Computed mean nearest-neighbour distance and basal-plane phonon-limited resistivity at 300 K for crystals that contain titanium

This table contains mean nearest-neighbour distance and basal-plane phonon-limited resistivity at 300 K of 8 crystals that contain titanium, computed at the PBEsol level with ABINIT 10.8.3. No calculation is involved in the mean atomic mass, which is fixed by the formula.

| crystal | structure | mean atomic mass (u) | mean nearest-neighbour distance (Å) | basal-plane phonon-limited resistivity at 300 K (μΩ cm) |
|---|---|---|---|---|
| TiMoN2 | P-6m2 | 42.96 | 2.136 | 47.05 |
| TiNbN2 | P-6m2 | 42.20 | 2.164 | 27.88 |
| HfTiN2 | P-6m2 | 63.59 | 2.168 | 26.64 |
| TiTaC2 | P4/mmm | 63.21 | 2.185 | 12.96 |
| HfTiC2 | P4/mmm | 62.59 | 2.230 | 18.06 |
| ZrTiC2 | P4/mmm | 40.78 | 2.246 | 21.17 |
| TiAl2Ag | P-6m2 | 52.43 | 2.775 | 16.28 |
| TiAl | P4/mmm | 37.42 | 2.797 | 15.97 |

TiMoN2 shows the highest basal-plane phonon-limited resistivity at 300 K of the table and TiTaC2 the lowest. In general, the basal-plane phonon-limited resistivity at 300 K is lower where the mean nearest-neighbour distance is larger. One exception is given by ZrTiC2 and TiTaC2, with values of mean nearest-neighbour distance of 2.246 Å and 2.185 Å and values of basal-plane phonon-limited resistivity at 300 K of 21.17 μΩ cm and 12.96 μΩ cm. Here the crystal with the larger mean nearest-neighbour distance, ZrTiC2, has the higher basal-plane phonon-limited resistivity at 300 K. A mean basal-plane phonon-limited resistivity at 300 K of 33.86 μΩ cm is found for the 3 crystals that contain nitrogen. For the others, the mean is 16.89 μΩ cm.